Computed band gaps, crystals of space group P6_3mc

The table lists band gaps for 10 crystals of space group P6_3mc, calculated with r2SCAN+D3(BJ) in GPAW. The crystal structures had been relaxed with PBEsol before these calculations. Mean atomic mass comes from the formula alone, not from the calculations.

```json
[
  {"crystal": "CsSnAs", "band gap (eV)": 0.524, "mean atomic mass (u)": 108.85},
  {"crystal": "CdHgS2", "band gap (eV)": 0.628, "mean atomic mass (u)": 94.28},
  {"crystal": "RbSnAs", "band gap (eV)": 0.631, "mean atomic mass (u)": 93.03},
  {"crystal": "In3As2P", "band gap (eV)": 0.420, "mean atomic mass (u)": 87.55},
  {"crystal": "ZnHgS2", "band gap (eV)": 0.900, "mean atomic mass (u)": 82.52},
  {"crystal": "KSnAs", "band gap (eV)": 0.805, "mean atomic mass (u)": 77.58},
  {"crystal": "MgTe", "band gap (eV)": 3.196, "mean atomic mass (u)": 75.95},
  {"crystal": "MgHgS2", "band gap (eV)": 1.238, "mean atomic mass (u)": 72.25},
  {"crystal": "BeHgS2", "band gap (eV)": 1.246, "mean atomic mass (u)": 68.43},
  {"crystal": "Ga3As2P", "band gap (eV)": 1.211, "mean atomic mass (u)": 65.00}
]
```

MgTe has the largest band gap (3.196 eV), In3As2P the smallest (0.420 eV). In most cases a larger band gap comes with a lower mean atomic mass. MgTe and Ga3As2P run against this: MgTe has the larger band gap (3.196 eV against 1.211 eV), yet its mean atomic mass is higher, 75.95 u against 65.00 u.